Calculations with r2SCAN in VASP 6.6.1 supply the ionisation energy and effective hole mass of 15 single layers, and these values make up the table below. It should be mentioned that the crystal structures had been relaxed with PBE before these values were calculated.

```
crystal      ionisation energy (eV)  hole mass (mₑ)
BaGeO2                          3.1           1.929
Ge2TeSe                         4.4           0.199
PbSe                            4.7           0.145
GePbO2                          4.8           1.832
Sb2Te3                          5.1           0.740
MnSb2Te2Se2                     5.2           0.356
Sb2Se3                          5.4           0.570
MnBi2Te2Se2                     5.5           0.317
Sn2BrN                          5.5           0.684
ZrHf3Se8                        5.9           0.200
La2MnTe2Se2                     6.3           0.567
ZrTiPtS6                        6.4           0.452
ZrHfTiS6                        6.6           0.244
ZrTiSnS6                        6.8           0.301
CrCl3                           7.7           3.238
```

- In this table, the effective hole mass and the ionisation energy show no clear relation to each other.
- Among these crystals, CrCl3 has the largest effective hole mass and PbSe the smallest.
- The 7 crystals that contain selenium have a mean effective hole mass of 0.336 mₑ, the others one of 1.177 mₑ.